None of the values in this table are measured. The band gap and mean nearest-neighbour distance of these 10 crystals that contain phosphorus come from PBEsol calculations carried out in CP2K. One column is not a result of the calculations at all: the mean atomic mass is given by the formula.

```json
[
  {"crystal": "InP", "structure": "rock salt", "band gap (eV)": 0.000, "mean atomic mass (u)": 72.9, "mean nearest-neighbour distance (Å)": 2.745},
  {"crystal": "In4Sb2AsP", "structure": "Pm", "band gap (eV)": 0.000, "mean atomic mass (u)": 101.1, "mean nearest-neighbour distance (Å)": 2.658},
  {"crystal": "GaIn2AsP2", "structure": "P3m1", "band gap (eV)": 0.000, "mean atomic mass (u)": 72.7, "mean nearest-neighbour distance (Å)": 2.484},
  {"crystal": "Ga4In3As5P2", "structure": "R3m", "band gap (eV)": 0.000, "mean atomic mass (u)": 75.7, "mean nearest-neighbour distance (Å)": 2.475},
  {"crystal": "Al8In2Sb4AsP5", "structure": "Cm", "band gap (eV)": 0.422, "mean atomic mass (u)": 58.1, "mean nearest-neighbour distance (Å)": 2.471},
  {"crystal": "Ga2In3P5", "structure": "I-4m2", "band gap (eV)": 0.732, "mean atomic mass (u)": 63.9, "mean nearest-neighbour distance (Å)": 2.467},
  {"crystal": "Al2AsP", "structure": "Pmn2_1", "band gap (eV)": 1.551, "mean atomic mass (u)": 40.0, "mean nearest-neighbour distance (Å)": 2.402},
  {"crystal": "AlGaInP3", "structure": "P3m1", "band gap (eV)": 0.975, "mean atomic mass (u)": 50.7, "mean nearest-neighbour distance (Å)": 2.397},
  {"crystal": "Al5GaP6", "structure": "P3m1", "band gap (eV)": 1.472, "mean atomic mass (u)": 32.5, "mean nearest-neighbour distance (Å)": 2.378},
  {"crystal": "Al3B2P5", "structure": "R3m", "band gap (eV)": 0.717, "mean atomic mass (u)": 25.7, "mean nearest-neighbour distance (Å)": 2.139}
]
```

Take GaIn2AsP2 and Ga2In3P5. Their mean nearest-neighbour distances are close, 2.484 Å and 2.467 Å, while their band gaps are clearly apart, 0.000 eV and 0.732 eV. Here mean nearest-neighbour distance and band gap tend to go in opposite directions: where the mean nearest-neighbour distance is larger, the band gap is mostly smaller. A counterexample is Al2AsP, which has a larger mean nearest-neighbour distance than Al3B2P5 (2.402 Å against 2.139 Å) and still a band gap that is larger (1.551 eV against 0.717 eV). If we split the table, the 7 crystals that contain indium average 0.304 eV in band gap, and the rest average 1.247 eV.